Crystals of space group I-42m, minimum direct gaps

Values for minimum direct gaps of 6 crystals of space group I-42m come from PBE calculations run in FLEUR. The mean atomic mass column is taken from the formula, not calculated.

```
crystal    minimum direct gap (eV)  mean atomic mass (u)
NaLaTi2O6                     2.06                    35
LaYAl2O6                      3.69                    38
RbZr2InO6                     1.67                    48
YAlIn2N4                      1.39                    50
KLaSn2O6                      1.40                    51
In2CdSe4                      0.76                    94
```

The largest minimum direct gap belongs to LaYAl2O6 (3.69 eV) and the smallest to In2CdSe4 (0.76 eV). The minimum direct gap and the mean atomic mass tend to move in opposite directions: larger minimum direct gap, lower mean atomic mass. LaYAl2O6 breaks the pattern relative to NaLaTi2O6, with a larger minimum direct gap (3.69 eV vs 2.06 eV) but a higher mean atomic mass (38 u vs 35 u). For the 3 entries that contain indium, the minimum direct gap averages 1.27 eV. The remaining ones average 2.38 eV.